# Degree of spin polarisation near the Fermi level, maximum atomic spin moment and density of states near the Fermi level of crystals that contain oxygen

This entry covers 18 crystals that contain oxygen. Their degree of spin polarisation near the Fermi level, maximum atomic spin moment and density of states near the Fermi level were calculated with PBE, using CP2K 2026.2. All calculations start from structures that had been relaxed with PBEsol.

```
crystal           structure  degree of spin polarisation (%)  max. spin moment of an atom (μB)  DOS within 0.2 eV of the Fermi level (states/eV per atom)
Hf2VO6                P-3m1                           100.00                             1.224                                                      0.305
Sr2CuWO6              Fm-3m                           100.00                             0.674                                                      0.210
Sr2HfRuO6              C2/m                            98.42                             1.451                                                      0.262
BaTi3O6                 R32                            95.99                             1.144                                                      0.520
Sr2NbRuO6              C2/m                            82.25                             0.796                                                      0.315
NbVO4                  Cmmm                            82.00                             1.795                                                      0.514
Sr2MgOsO6             Fm-3m                            76.49                             1.267                                                      0.351
SrZrFe2O6               R32                            66.12                             3.094                                                      0.455
SrHfFe2O6               R32                            63.34                             2.781                                                      0.455
SrMn2O3                Cmmm                            32.49                             3.431                                                      0.378
LaMnO3     cubic perovskite                            21.25                             3.531                                                      0.214
MnGa2SnO6             P-6m2                            17.72                             3.838                                                      0.215
SrMnTeO                Cmcm                            14.31                             3.842                                                      0.293
Sr2TiReO6             Fm-3m                            12.03                             0.323                                                      0.406
RuPbSO3                Amm2                            11.32                             0.951                                                      0.587
KCrSbO3                Imm2                             9.91                             3.048                                                      0.289
RuPbTeO3               Amm2                             5.09                             0.663                                                      0.481
SrFe2SnO6             Fm-3m                             2.37                             2.853                                                      0.316
```

Averaged over the 3 crystals that contain hafnium, the degree of spin polarisation near the Fermi level is 87.25 %. Averaged over all others, it is 41.96 %. No clear link between degree of spin polarisation near the Fermi level and maximum atomic spin moment appears here.

Whether each of these crystals can be made is not shown by the calculations. Some are known only in theory.